Crystals of space group Imma that contain oxygen: band gap and lattice parameter a from calculation

Using r2SCAN as implemented in VASP, we computed the band gap and lattice parameter a of 10 crystals of space group Imma that contain oxygen, and the table shows them side by side. One column stands apart: the mean atomic mass follows from the composition, not from the calculations.

```
crystal,band gap (eV),a (Å),mean atomic mass (u)
BaHfTi2O7,3.00,6.891,47.60
Sr3SiO,0.41,7.116,61.39
MgAlGaO4,4.78,5.766,26.43
CrCu2O4,0.00,8.111,34.73
PdPbO2,0.00,5.465,86.40
LaHfNO2,2.70,5.727,72.68
Mg3SiO,0.00,5.899,23.40
V2AlO4,0.00,5.763,27.55
CrWO6,0.00,7.162,41.48
Ca3SiO,0.32,6.651,32.86
```

In this table, mean atomic mass and band gap show no clear relation. Replacing one element, step by step, by the one below it in the same group raises the band gap throughout: Mg3SiO 0.00 eV, Ca3SiO 0.32 eV, Sr3SiO 0.41 eV.